A table of band gap and volume per atom for crystals of space group P1 that contain phosphorus

The table below lists the band gap and volume per atom of 14 crystals of space group P1 that contain phosphorus, calculated with PBE in CP2K 2026.2. The formula alone determines the mean atomic mass, so that column is not a result of the calculations. With PBE, calculated band gaps tend to come out smaller than measured ones.

<table>
<tr><th>crystal</th><th>band gap (eV)</th><th>mean atomic mass (u)</th><th>volume per atom (Å³)</th></tr>
<tr><td>Si2AsP3O14</td><td>3.264</td><td>22.4</td><td>10.089</td></tr>
<tr><td>B4AsPN2</td><td>0.000</td><td>22.1</td><td>10.367</td></tr>
<tr><td>Si2As3PO14</td><td>2.232</td><td>26.8</td><td>10.758</td></tr>
<tr><td>TaNbP2</td><td>0.000</td><td>84.0</td><td>15.981</td></tr>
<tr><td>TaNb3P4</td><td>0.000</td><td>72.9</td><td>16.059</td></tr>
<tr><td>PtSi3P2</td><td>0.532</td><td>56.9</td><td>17.385</td></tr>
<tr><td>Bi6Sb2AsPCl2O8</td><td>0.816</td><td>90.1</td><td>19.742</td></tr>
<tr><td>Si3GeP4SeO</td><td>0.907</td><td>37.6</td><td>20.783</td></tr>
<tr><td>AlGa4InAs3P3</td><td>0.570</td><td>61.5</td><td>23.298</td></tr>
<tr><td>PtSn3P2</td><td>0.000</td><td>102.2</td><td>23.883</td></tr>
<tr><td>Ga4In2As3P3</td><td>0.269</td><td>68.9</td><td>24.232</td></tr>
<tr><td>PtPb3P2</td><td>0.000</td><td>146.4</td><td>26.431</td></tr>
<tr><td>In6Sb2As2PN</td><td>0.000</td><td>93.9</td><td>28.566</td></tr>
<tr><td>In12BiSb2As3P6</td><td>0.000</td><td>93.4</td><td>30.141</td></tr>
</table>

Start with the extremes: the volume per atom is largest for In12BiSb2As3P6, at 30.141 Å³, and smallest for Si2AsP3O14, at 10.089 Å³. Crystals with a higher mean atomic mass mostly have a larger volume per atom as well. Si3GeP4SeO and TaNbP2 break the rule: TaNbP2 has a higher mean atomic mass (84.0 u against 37.6 u) and still a smaller volume per atom (15.981 Å³ against 20.783 Å³). The 4 crystals that contain indium have a mean volume per atom of 26.559 Å³, the others one of 17.148 Å³.